**Change in volume per atom and distance to the site's neighbours of arsenic-doped crystals that contain carbon**

This table covers 7 arsenic-doped crystals that contain carbon. The columns give change in volume per atom and distance to the site's neighbours, calculated with SevenNet-l3i5 using SevenNet 0.13.0.

| crystal | crystal structure | defect | change in volume (%) | mean distance to neighbours (Å) |
|---|---|---|---|---|
| TaSi4C5 | R3m | As-doped, cell of 40 atoms | 3.1 | 2.28 |
| TiSiC2 | P3m1 | As-doped, cell of 48 atoms | 2.8 | 2.41 |
| Si14GeC | P-42m | As-doped, cell of 32 atoms | 0.8 | 2.42 |
| LaCO | C2/m | As-doped, cell of 24 atoms | 4.0 | 1.70 |
| SiC | P6_3mc | As-doped, cell of 48 atoms | 3.0 | 2.25 |
| Al2CS | R3m | As-doped, cell of 28 atoms | 1.0 | 2.45 |
| Si6Ge3Sn2C | P1 | As-doped, cell of 48 atoms | 0.0 | 2.57 |

The distance to the site's neighbours and the change in volume per atom tend to move in opposite directions. As-doped TaSi4C5 and As-doped SiC go against the tendency. The distance to the site's neighbours is larger for As-doped TaSi4C5, at 2.28 Å against 2.25 Å. Its change in volume per atom is still larger, at 3.1 % against 3.0 %. Of all entries, As-doped Si6Ge3Sn2C has the largest distance to the site's neighbours (2.57 Å). As-doped LaCO has the smallest (1.70 Å). The distance to the site's neighbours hardly separates As-doped TiSiC2 (2.41 Å) from As-doped Si14GeC (2.42 Å). The change in volume per atom does, at 2.8 % and 0.8 %.